### Calculated distance to the site's neighbours and change in volume per atom of boron-doped crystals that contain carbon

The table lists the distance to the site's neighbours and change in volume per atom of 10 boron-doped crystals that contain carbon, calculated with PBEsol in VASP.

\begin{tabular}{lrrrr}
\hline
crystal & crystal structure & defect & mean distance to neighbours (Å) & change in volume (\%) \\
\hline
Zr3CN2 & P-6m2 & B-doped, cell of 36 atoms & 2.34 & 0.6 \\
ZrHf3C3N & R3m & B-doped, cell of 32 atoms & 2.32 & 0.6 \\
Nb2AsC & P6\_3/mmc & B-doped, cell of 32 atoms & 2.26 & 0.5 \\
HfTiCN & R3m & B-doped, cell of 28 atoms & 2.24 & 0.8 \\
TaMoCN & R3m & B-doped, cell of 28 atoms & 2.20 & 0.3 \\
Hf2MoSiC4 & P3m1 & B-doped, cell of 32 atoms & 2.16 & 0.8 \\
Si2SnC3 & P3m1 & B-doped, cell of 24 atoms & 2.07 & 1.0 \\
Si3Ge2C & P3m1 & B-doped, +2.25\% biaxial strain in the (0001) plane, cell of 24 atoms & 1.99 & 1.0 \\
Si2Ge2SnC & P3m1 & B-doped, cell of 24 atoms & 1.97 & 0.7 \\
SiC & P3m1 & B-doped, cell of 40 atoms & 1.95 & 1.1 \\
\hline
\end{tabular}

Where the change in volume per atom is larger, the distance to the site's neighbours is usually smaller. B-doped Zr3CN2 and B-doped TaMoCN run against this tendency: B-doped Zr3CN2 has the larger change in volume per atom (0.6 % against 0.3 %), yet its distance to the site's neighbours is larger (2.34 Å against 2.20 Å).

The mean distance to the site's neighbours is 2.03 Å among the 5 crystals that contain silicon and 2.27 Å among the others. The distance to the site's neighbours ranges from 1.95 Å for B-doped SiC to 2.34 Å for B-doped Zr3CN2.